**Summary: gap between filled and empty levels and distance to the site's neighbours of point defects in crystals that contain bromine**

The table lists the gap between filled and empty levels and distance to the site's neighbours of 15 point defects in crystals that contain bromine, which I calculated with r2SCAN in VASP.

| crystal | crystal structure | defect | gap between filled and empty levels (eV) | mean distance to neighbours (Å) |
|---|---|---|---|---|
| CsCdBr3 | cubic perovskite | 14.3% Au | 0.00 | 2.76 |
| Zn2PBr | P3m1 | As-doped, cell of 36 atoms | 0.22 | 2.37 |
| Cs3RbBr4 | Im-3m | Se-doped, cell of 32 atoms | 0.00 | 3.73 |
| RbBr | rock salt | 25% S | 0.00 | 3.44 |
| MnSbS2Br | C2/m | 25% Cr | 0.41 | 2.62 |
| KBrO3 | R3m | Rb-doped, cell of 35 atoms | 4.09 | 3.08 |
| Mg2VBr6 | P-31m | Zn-doped, cell of 27 atoms | 1.84 | 2.63 |
| Cu2HgBr4 | I-42m | Ag-doped, cell of 35 atoms | 0.00 | 2.68 |
| RbPb2PBr2 | P-6m2 | 25% Se | 0.00 | 3.20 |
| Cs2AgBiBr6 | Fm-3m | I-doped, cell of 30 atoms | 1.51 | 2.95 |
| CuBr | zinc blende | S-doped, cell of 32 atoms | 0.00 | 2.16 |
| Y2CdP2Br2 | R3m | 25% Se | 0.00 | 2.86 |
| CsRbIBr | P4/mmm | Cl-doped, cell of 32 atoms | 4.44 | 3.63 |
| Ba4GeBr4 | P-43m | 25% S | 0.36 | 3.02 |
| Cu4BrCl3 | P3m1 | 25% Mg | 0.00 | 2.80 |

Knowing the distance to the site's neighbours of a crystal here says little about its gap between filled and empty levels. Of all entries, Se-doped Cs3RbBr4 shows the largest distance to the site's neighbours, at 3.73 Å, while the smallest distance to the site's neighbours belongs to S-doped CuBr, at 2.16 Å. Zn-doped Mg2VBr6 and Ag-doped Cu2HgBr4 have nearly the same distance to the site's neighbours (2.63 Å and 2.68 Å) but clearly different gaps between filled and empty levels (1.84 eV and 0.00 eV). The 4 crystals that contain rubidium have a mean distance to the site's neighbours of 3.50 Å, the others one of 2.72 Å.